# The band gaps of crystals that contain zinc

For 7 crystals that contain zinc, the band gaps come from calculations with ωB97X in VASP. The table collects them. The structures used here were relaxed with r2SCAN before these calculations were made. The formula alone gives the mean atomic mass. No calculation was needed for it.

| crystal | structure | band gap (eV) | mean atomic mass (u) |
|---|---|---|---|
| LiZnP | half-Heusler | 6.26 | 34.43 |
| ZnS | zinc blende | 8.03 | 48.72 |
| Zn3HgS4 | P-43m | 6.87 | 65.62 |
| ZnCdSeS | R3m | 6.55 | 72.21 |
| ZnHgS2 | P-4m2 | 5.90 | 82.52 |
| ZnHgSeS | R3m | 5.51 | 94.25 |
| ZnHg3S4 | P-43m | 5.25 | 99.42 |

The band gap ranges from 5.25 eV for ZnHg3S4 to 8.03 eV for ZnS. Crystals with a larger band gap mostly have a lower mean atomic mass. Zn3HgS4 and LiZnP break the tendency. With 6.87 eV, Zn3HgS4 has a larger band gap than LiZnP, which has 6.26 eV. Yet the mean atomic mass of Zn3HgS4, 65.62 u, is higher than that of LiZnP, 34.43 u. The mean band gap is 5.88 eV for the 4 crystals that contain mercury, and 6.95 eV for the others.